Listed below are 6 crystals that contain cobalt with their Young's modulus, elastic constant C12, transverse speed of sound and density of states near the Fermi level. All values were calculated with optB88-vdW, using VASP.

| crystal | structure | Young's modulus (GPa) | C12 (GPa) | transverse speed of sound (km/s) | DOS within 0.2 eV of the Fermi level (states/eV per atom) |
|---|---|---|---|---|---|
| Al2Co | antifluorite | 131.4 | 80.39 | 3.5 | 0.6 |
| Al2CoPt | Heusler | 186.2 | 146.72 | 2.7 | 0.4 |
| FeCo3 | Cu3Au type | 228.6 | 174.52 | 3.1 | 1.1 |
| Al3Co2 | P-3m1 | 196.3 | 99.10 | 4.0 | 0.8 |
| Co3W | Cu3Au type | 382.8 | 205.42 | 3.4 | 0.7 |
| Al2CoNi | Heusler | 158.7 | 151.21 | 3.1 | 0.6 |

- Of the crystals listed, Co3W has the highest elastic constant C12 (205.42 GPa). The lowest belongs to Al2Co (80.39 GPa).
- As a rule, though with exceptions, a crystal with a higher Young's modulus here also has a higher elastic constant C12.
- One exception: Al3Co2 has a higher Young's modulus than Al2CoNi, 196.3 GPa against 158.7 GPa, but a lower elastic constant C12, 99.10 GPa against 151.21 GPa.